Tabulated maximum shift of a host atom, defect formation energy and outward shift of the neighbours for point defects in crystals that contain zirconium

The table below lists the maximum shift of a host atom, defect formation energy and outward shift of the neighbours of 13 point defects in crystals that contain zirconium. All values were calculated with PET-OMat-S using UPET.

| crystal | crystal structure | defect | max. shift of a host atom (Å) | defect formation energy (eV) | mean outward shift of neighbours (Å) |
|---|---|---|---|---|---|
| Zr2Sb | I4/mmm | Zr vacancy (8-fold site), cell of 29 atoms | 0.32 | 0.938 | -0.152 |
| ZrRe2 | P6_3/mmc | Re vacancy (site 1 of 2), cell of 35 atoms | 0.07 | 2.927 | -0.054 |
| Zr2HfN3 | P-3m1 | N vacancy (next to 3 Hf and 3 Zr), cell of 23 atoms | 0.04 | 3.456 | 0.039 |
| ZrPd3 | Cu3Au type | Pd-on-Zr antisite, cell of 32 atoms | 0.00 | -1.148 | 0.005 |
| Zr3Au | Pm-3n | Au vacancy, cell of 31 atoms | 0.02 | 2.243 | 0.018 |
| ZrTi3Si8 | Amm2 | Si vacancy (next to 2 Si, 4 Ti and 2 Zr), cell of 35 atoms | 0.40 | 1.036 | -0.047 |
| ZrHfC2 | P4/nmm | Zr-on-Hf antisite, cell of 32 atoms | 0.02 | 0.178 | 0.013 |
| Zr2CuSb3 | P-4m2 | Zr vacancy, cell of 23 atoms | 0.28 | 2.888 | -0.031 |
| Zr3Hf | P-6m2 | Zr-on-Hf antisite, cell of 36 atoms | 0.01 | 0.001 | 0.010 |
| ZrHfH4 | C2/m | Zr vacancy, cell of 23 atoms | 0.03 | 2.385 | 0.007 |
| ScZr | P3m1 | Zr vacancy (site 5 of 5), cell of 39 atoms | 0.15 | 2.014 | -0.050 |
| Zr3Ge3N8 | R3 | N vacancy (next to 1 Ge and 2 Zr), cell of 27 atoms | 0.30 | 2.082 | -0.148 |
| ZrZnNi4 | F-43m | Zn-on-Ni antisite, cell of 24 atoms | 0.07 | 0.197 | 0.005 |

- The outward shift of the neighbours and the maximum shift of a host atom are broadly related in the opposite sense, a larger outward shift of the neighbours usually going with a smaller maximum shift of a host atom.
- Comparison of the N vacancy in Zr2HfN3 with the Pd-on-Zr antisite in ZrPd3 shows a departure from this pattern. The outward shift of the neighbours of the N vacancy in Zr2HfN3 is larger (0.039 Å compared with 0.005 Å), whereas its maximum shift of a host atom is larger (0.04 Å compared with 0.00 Å).
- The mean maximum shift of a host atom is 0.03 Å among the 4 crystals that contain hafnium and 0.18 Å among the remaining ones.

In each case the defect is neutral, and the energy is calculated for atoms exchanged with the pure elements.